# A table of density, volume per atom and minimum direct gap for crystals of three elements

Here we summarize RPBE calculations in SIESTA of the density, volume per atom and minimum direct gap for 7 crystals of three elements. Note that the mean atomic mass comes from the formula alone, not from the calculations.

```
crystal                    density (g/cm³)  volume per atom (Å³)  minimum direct gap (eV)  mean atomic mass (u)
InBiF4 (Cmmm)                        4.915                  22.5                     1.67                    67
PbTiO3 (cubic perovskite)            7.878                  12.8                     1.70                    61
NaLuO2 (I4_1/amd)                    6.975                  13.7                     3.78                    57
ZrHfO4 (P-4m2)                       7.848                  11.8                     4.25                    56
YGa3N4 (Pm)                          5.344                  13.8                     1.38                    44
ZnSeO4 (Cmcm)                        4.320                  13.3                     1.68                    35
CaTiO3 (I4/mcm)                      3.834                  11.8                     2.20                    27
```

Crystals with a larger volume per atom mostly have a smaller minimum direct gap, though the trend is not strict. Compare NaLuO2 and PbTiO3. The volume per atom is larger for NaLuO2 (13.7 Å³ against 12.8 Å³), but the minimum direct gap of NaLuO2 is larger (3.78 eV against 1.70 eV), contrary to the trend. The crystals NaLuO2 and YGa3N4 have nearly the same volume per atom, 13.7 Å³ and 13.8 Å³, but clearly different values of minimum direct gap, 3.78 eV and 1.38 eV.